Calculated values of the band gaps follow for 12 crystals that contain nitrogen. The method is HSE06, and the program is the unnamed code. The crystal structures had been relaxed with PBEsol beforehand. The mean atomic mass is not a calculated result. It follows from the formula.

| crystal | band gap (eV) | mean atomic mass (u) |
|---|---|---|
| ZrHfN2 (P4/mmm) | 0.0 | 74.4 |
| Mg2SiSnN4 (I-4) | 3.4 | 31.4 |
| TaNb4N5 (I4/mmm) | 0.0 | 62.3 |
| Al5GaN6 (P3m1) | 4.8 | 24.1 |
| HfCrN2 (P-6m2) | 0.0 | 64.6 |
| Al2BN3 (P6_3mc) | 5.6 | 17.8 |
| ZrMoN2 (P-3m1) | 0.0 | 53.8 |
| YSc4N5 (I4/m) | 0.9 | 33.9 |
| ScAl2InN4 (P3m1) | 2.7 | 33.7 |
| Sc3Al5N8 (Pm) | 4.6 | 23.9 |
| Si2N2O (Cmc2_1) | 6.5 | 20.0 |
| W3MoN4 (P3m1) | 0.0 | 87.9 |

For the 4 crystals that contain aluminium, the band gap averages 4.4 eV, compared with 1.4 eV for all others. Crystals with a higher mean atomic mass mostly have a smaller band gap. An exception: Al5GaN6, with a higher mean atomic mass than Sc3Al5N8 (24.1 u against 23.9 u), has a band gap of 4.8 eV, which is larger than the 4.6 eV of Sc3Al5N8.